Crystals of space group P6/mmm that contain gallium and their calculated lattice parameter a and density

Using SIESTA with PBEsol, the lattice parameter a and density were calculated for 6 crystals of space group P6/mmm that contain gallium, and the results are collected below. The mean atomic mass is not a calculated result but follows directly from the chemical formula.

| crystal | a (Å) | density (g/cm³) | mean atomic mass (u) |
|---|---|---|---|
| BaGa5 | 4.58 | 6.1 | 80.99 |
| LaGa2 | 4.29 | 6.6 | 92.79 |
| SrGa2 | 4.31 | 5.0 | 75.69 |
| LaGa3Pd2 | 5.40 | 8.6 | 93.49 |
| ScGa2 | 4.29 | 5.9 | 61.47 |
| LaGa2Pt3 | 5.58 | 13.2 | 143.93 |

Among the crystals listed, LaGa2Pt3 has the highest density (13.2 g/cm³) and SrGa2 the lowest (5.0 g/cm³). As a rule, though not without exception, the crystals with a higher density also show a higher mean atomic mass. The tendency does not hold for ScGa2 and SrGa2. Although ScGa2 has a higher density (5.9 g/cm³, against 5.0 g/cm³ for SrGa2), its mean atomic mass of 61.47 u is lower than the 75.69 u of SrGa2. The lower density of SrGa2 relative to ScGa2 arises despite its heavier atoms. The explanation lies wholly in the space each atom occupies: 25.1 Å³ for SrGa2 and 17.3 Å³ for ScGa2. The 3 crystals that contain lanthanum have a mean density of 9.5 g/cm³, compared with 5.7 g/cm³ for the rest.